### A table of density, volume per atom and effective electron mass for crystals that contain niobium

Using r2SCAN in the unnamed plane-wave code, we calculated the density, volume per atom and effective electron mass of 9 crystals that contain niobium, and the results are listed below. The mean atomic mass is not a calculated result. It follows directly from the formula.

| crystal | density (g/cm³) | volume per atom (Å³) | electron mass (mₑ) | mean atomic mass (u) |
|---|---|---|---|---|
| NbGaCl6 (R-3) | 2.83 | 27.5 | 0.80 | 46.92 |
| Ca2NbBiO6 (Amm2) | 3.78 | 21.0 | 0.82 | 47.80 |
| NbAlO4 (Cmc2_1) | 4.26 | 11.9 | 2.40 | 30.65 |
| ScNbSiGeO8 (I-4m2) | 4.69 | 10.8 | 2.49 | 30.55 |
| ScNbO4 (C2/c) | 5.09 | 11.0 | 1.55 | 33.64 |
| Nb2O5 (C2/c) | 5.22 | 12.1 | 1.24 | 37.97 |
| BaNbSbO6 (P312) | 5.23 | 15.8 | 0.72 | 49.78 |
| NbAsO4 (Cmmm) | 5.36 | 12.0 | 0.28 | 38.64 |
| LuScNb2O8 (I-4m2) | 5.47 | 13.5 | 1.07 | 44.48 |

At the top end of the volume per atom range sits NbGaCl6 with 27.5 Å³, and at the bottom end sits ScNbSiGeO8 with 10.8 Å³. On the whole, volume per atom and mean atomic mass go together here: where the volume per atom is larger, the mean atomic mass is usually higher too. Exceptions exist. For NbGaCl6, the volume per atom is 27.5 Å³ and the mean atomic mass 46.92 u, for BaNbSbO6 they are 15.8 Å³ and 49.78 u, so the volume per atom of NbGaCl6 is larger while its mean atomic mass is lower. A mean volume per atom of 11.8 Å³ applies to the 3 crystals that contain scandium, against 16.7 Å³ for all other entries. The volume per atom of NbAlO4 is 11.9 Å³, almost the same as the 12.0 Å³ of NbAsO4. Their mean atomic mass values are clearly apart, though, at 30.65 u and 38.64 u.